Table of ionisation energy and electron affinity for films with (110) faces

Below are 12 films with (110) faces. Their ionisation energy and electron affinity come from calculations with PBEsol+D3 in GPAW. The structures used here come from an earlier relaxation with PBEsol.

| crystal | crystal structure | film | ionisation energy (eV) | electron affinity (eV) |
|---|---|---|---|---|
| GaSb(110) | zinc blende | 17.3 Å | 4.50 | 4.09 |
| InSb(110) | – | 9 Å, Sb at the surface | 4.57 | 3.87 |
| InB3P4C8(110) | – | 11 Å, In at the surface | 4.60 | 4.50 |
| In2SbAs(110) | – | 9 Å, As at the surface | 4.74 | 4.10 |
| Cu4SeO(110) | P-43m | 6.6 Å | 4.90 | 4.35 |
| SiC(110) | zinc blende | 12.3 Å, H-capped | 4.99 | 3.26 |
| BAs(110) | zinc blende | 6.8 Å | 5.15 | 4.70 |
| ZnSnP2(110) | I-42d | 6.0 Å | 5.20 | 5.11 |
| BP(110) | zinc blende | 16.0 Å | 5.48 | 5.21 |
| GaN(110) | zinc blende | 4.8 Å | 5.63 | 4.30 |
| ZnS(110) | zinc blende | 3.8 Å | 6.09 | 3.26 |
| MgSe(110) | zinc blende | 10.5 Å | 6.28 | 3.62 |

For these crystals, the ionisation energy does not follow the electron affinity in any clear way. We split the table into two groups. The 3 crystals that contain phosphorus have a mean electron affinity of 4.94 eV. The others average 3.95 eV.